Calculated minimum direct gaps for crystals that contain titanium

In this experiment 10 crystals that contain titanium were calculated with HSE06 in VASP 6.6.1, and their minimum direct gaps are set out below. The structures used here come from an earlier relaxation carried out with PBE. The mean atomic mass is not a calculated result. It follows directly from the chemical formula.

| crystal | mean atomic mass (u) | minimum direct gap (eV) |
|---|---|---|
| Ba2HfTiO6 (Fm-3m) | 59.70 | 3.887 |
| BaTi2PbO6 (P4/mmm) | 53.63 | 3.171 |
| ZrHf2TiO8 (Pmm2) | 52.01 | 3.796 |
| CaTiTeO2 (P4/mmm) | 49.51 | 1.636 |
| BaSrZrTiO6 (Pmmm) | 46.00 | 3.779 |
| Sr2ZrTiO6 (Fm-3m) | 41.03 | 3.907 |
| Mg2ZrTiS6 (R3) | 38.01 | 2.314 |
| Zr3TiO8 (Amm2) | 37.46 | 4.456 |
| TiZnO3 (R3c) | 32.25 | 4.539 |
| Ti3SiO8 (C2/m) | 24.97 | 2.996 |

Between mean atomic mass and minimum direct gap the table reveals no consistent trend. Of the crystals in the table, TiZnO3 has the largest minimum direct gap, at 4.539 eV, and CaTiTeO2 the smallest, at 1.636 eV.